Computed bulk modulus, volume per atom and shear modulus of selected crystals of 5 elements

Listed here are the bulk modulus, volume per atom and shear modulus of 16 crystals of 5 elements, as obtained from PBEsol calculations run in the unnamed plane-wave code.

| crystal | bulk modulus (GPa) | volume per atom (Å³) | shear modulus (GPa) |
|---|---|---|---|
| HfSiGeSnO8 (Cmm2) | 231.84 | 10.46 | 119.5 |
| YSc3Al4In4N12 (P3m1) | 205.62 | 10.96 | 116.5 |
| BaSrHfTiO6 (Pmmm) | 175.69 | 13.12 | 105.3 |
| Ba4ZrHf2TiO12 (I4/mmm) | 169.80 | 13.94 | 105.3 |
| Sc2AlGa4InO12 (P1) | 151.93 | 11.42 | 54.9 |
| Ba4ZrHfPb2O12 (I4/mmm) | 142.55 | 15.02 | 83.3 |
| Sr2Ti2P2OF2 (I4/mmm) | 87.63 | 16.57 | 49.1 |
| BaGaBO3F2 (P-62c) | 75.11 | 12.24 | 40.0 |
| Zn2AlAgSe2S2 (Fmm2) | 69.85 | 21.51 | 25.4 |
| CaCu2SiSeS3 (Cm) | 67.29 | 19.88 | 19.1 |
| BeCu2GeTe2Se2 (C2) | 65.05 | 22.38 | 30.9 |
| CdCu2PbTeS3 (Cm) | 61.79 | 23.47 | 18.1 |
| Cd3HgTeSe2S (Cm) | 50.29 | 28.79 | 14.5 |
| CuAg2Se3C3N3 (Cm) | 35.31 | 22.52 | 8.8 |
| AlAgSiTe3Se (P1) | 34.09 | 28.16 | 19.1 |
| LiIn2BiSeS (Imm2) | 33.23 | 28.03 | 13.3 |

The volume per atom ranges from 10.46 Å³ for HfSiGeSnO8 to 28.79 Å³ for Cd3HgTeSe2S. There is a tendency for the bulk modulus to be lower when the volume per atom is larger.

Compare BaSrHfTiO6 with Sc2AlGa4InO12. The volume per atom of BaSrHfTiO6 is larger (13.12 Å³ against 11.42 Å³), while its bulk modulus is higher (175.69 GPa against 151.93 GPa), contrary to the tendency. Averaged over the 7 crystals that contain selenium, the volume per atom is 24.47 Å³. The remaining crystals give a mean of 14.13 Å³. Calculations of this kind do not show whether all of these crystals can be made, and some of them exist only on paper.